Table of calculated shear modulus, bulk modulus and volume per atom: crystals of three elements

Listed below are the shear modulus, bulk modulus and volume per atom of 13 crystals of three elements, as calculated with WC in SIESTA 5.4.2. The column of mean atomic masses is given by the formula of each crystal rather than by the calculations.

```
crystal,structure,shear modulus (GPa),bulk modulus (GPa),volume per atom (Å³),mean atomic mass (u)
RbTlTe2,P6_3/mmc,8,27,36.755,136.3
FeRuS4,P2/m,123,174,14.266,47.5
ZnCd3Se4,P-43m,18,58,26.936,89.8
ZnSiAs2,I-42d,44,83,21.587,60.8
ZrHfN2,P4/mmm,165,280,11.685,74.4
CdCoSb4,P2_1/c,28,80,23.425,109.7
Mg3ZnO4,Cmmm,112,161,9.555,25.3
Pb2SO,R-3m,34,81,21.325,115.6
GaCuTe2,I-42d,26,56,27.576,97.1
LaH2F,P6/mmm,19,58,17.137,40.0
KYS2,R-3m,30,47,25.160,48.0
HfRuTe,half-Heusler,61,152,20.469,135.7
Sn3TeSe2,Immm,27,52,28.712,106.9
```

The largest volume per atom in the table is found for RbTlTe2 (36.755 Å³), and the smallest volume per atom for Mg3ZnO4 (9.555 Å³). An inverse relation between bulk modulus and volume per atom is seen: the crystals with a higher bulk modulus mostly show a smaller volume per atom. Counter to the trend, ZnSiAs2 shows a volume per atom of 21.587 Å³, which is larger than the 17.137 Å³ found for LaH2F, even though ZnSiAs2 has the higher bulk modulus (83 GPa against 58 GPa). A mean volume per atom of 28.378 Å³ is obtained for the 4 crystals that contain tellurium, and one of 19.008 Å³ for the rest.